# Band gap and effective electron mass of crystals that contain silicon, calculated values

Using Quantum ESPRESSO 7.5 at the TPSS level, I obtained the band gap and effective electron mass of 7 crystals that contain silicon, as listed below. I took the crystal structures from earlier relaxations with r2SCAN. I obtained the mean atomic mass from the formula of each crystal, not from the calculations.

```
crystal  structure  mean atomic mass (u)  band gap (eV)  electron mass (mₑ)
HfSiO4       P-3m1                    45            4.4                 0.8
SiO2        P6_222                    20            6.2                 0.5
SiC           P3m1                    20            2.1                 0.5
HfSiS4    I4_1/amd                    56            1.9                 0.4
ZnSiN2      Pna2_1                    30            3.4                 0.3
HfSiC2      P6_3mc                    58            1.1                 0.3
ZrSiC2      P6_3mc                    36            0.7                 0.2
```

Among these crystals, the effective electron mass of HfSiO4 is largest, at 0.8 mₑ, while that of ZrSiC2 is smallest, at 0.2 mₑ. In most cases, the crystal with the larger effective electron mass also has the larger band gap. Not every pair follows this. For HfSiS4 the effective electron mass is 0.4 mₑ and for ZnSiN2 it is 0.3 mₑ, so HfSiS4 has the larger effective electron mass, yet the band gap of HfSiS4, 1.9 eV, is smaller than that of ZnSiN2, 3.4 eV.